### Calculated density, mean nearest-neighbour distance and formation energy of crystals of space group P3m1

Below are 15 crystals of space group P3m1 with their density, mean nearest-neighbour distance and formation energy. The values come from PET-MAD-S 1.6 calculations run in UPET 0.3.1. No calculation lies behind the mean atomic mass. It follows directly from the formula.

| crystal | mean atomic mass (u) | density (g/cm³) | mean nearest-neighbour distance (Å) | formation energy (eV/atom) |
|---|---|---|---|---|
| Al3Sb2N | 56.4 | 4.18 | 2.29 | -0.0837 |
| Au2ICl | 139.1 | 7.67 | 2.53 | 0.0391 |
| Si4Sn3C5 | 44.0 | 4.97 | 2.01 | 0.9154 |
| Mg3SeS2 | 36.0 | 2.50 | 2.47 | -1.6000 |
| RuWN2 | 78.2 | 12.81 | 2.05 | 0.0697 |
| HgCdTe2 | 142.1 | 6.66 | 2.84 | -0.3943 |
| Zn3TeSeS | 72.5 | 5.12 | 2.43 | -0.7783 |
| Al3SbN2 | 38.5 | 4.11 | 2.03 | -0.8583 |
| SiSnC2 | 42.7 | 5.38 | 1.98 | 0.3708 |
| Ge3Pb | 106.3 | 6.39 | 2.56 | 0.1829 |
| HfTaAl2 | 103.4 | 9.52 | 2.85 | -0.0526 |
| MgZrN2 | 35.9 | 4.69 | 2.08 | -1.5496 |
| VGe2B | 51.8 | 5.67 | 2.20 | 0.4031 |
| ZnSiSb2 | 84.2 | 5.03 | 2.59 | 0.0417 |
| GeSnC | 67.8 | 5.35 | 2.22 | 1.5181 |

At one end of the density column stands RuWN2 with 12.81 g/cm³. At the other end stands Mg3SeS2 with 2.50 g/cm³. The density mostly follows the mean atomic mass. A higher mean atomic mass usually comes with a higher density.

Compare ZnSiSb2 with VGe2B. With 84.2 u against 51.8 u, ZnSiSb2 has the higher mean atomic mass. Its density, however, is lower, at 5.03 g/cm³ against 5.67 g/cm³. Although the atoms of ZnSiSb2 are heavier than those of VGe2B, ZnSiSb2 is less dense. This is because its volume per atom, 27.80 Å³, is larger than that of VGe2B, 15.15 Å³.